## Poisson's ratio, lattice parameter c and longitudinal speed of sound for a set of crystals of space group P-42m that contain tellurium

For 9 crystals of space group P-42m that contain tellurium, the Poisson's ratio, lattice parameter c and longitudinal speed of sound given below were obtained from Stillinger-Weber calculations carried out in LAMMPS.

```
crystal     Poisson's ratio  c (Å)  longitudinal speed of sound (km/s)
Zn2CdHgTe4             0.33   6.30                               3.353
Zn4TeSeS2              0.31   5.67                               5.137
Cd4Te2SeS              0.28   6.27                               3.812
Zn4Te2SeS              0.32   5.89                               4.907
Zn4TeSe2S              0.31   5.74                               4.849
Hg4Te2SeS              0.35   6.24                               2.963
Cd4TeSe2S              0.26   6.08                               4.039
ZnCdHg2Te4             0.33   6.40                               3.123
Hg4TeSe2S              0.34   6.11                               3.080
```

No crystal in the table exceeds the lattice parameter c of ZnCdHg2Te4 (6.40 Å), and none falls below that of Zn4TeSeS2 (5.67 Å). A higher longitudinal speed of sound is, for most entries, accompanied by a smaller lattice parameter c. One exception concerns Zn2CdHgTe4 and Hg4Te2SeS. The longitudinal speed of sound is higher for Zn2CdHgTe4 (3.353 km/s) than for Hg4Te2SeS (2.963 km/s), whereas the lattice parameter c is larger for Zn2CdHgTe4 (6.30 Å) than for Hg4Te2SeS (6.24 Å).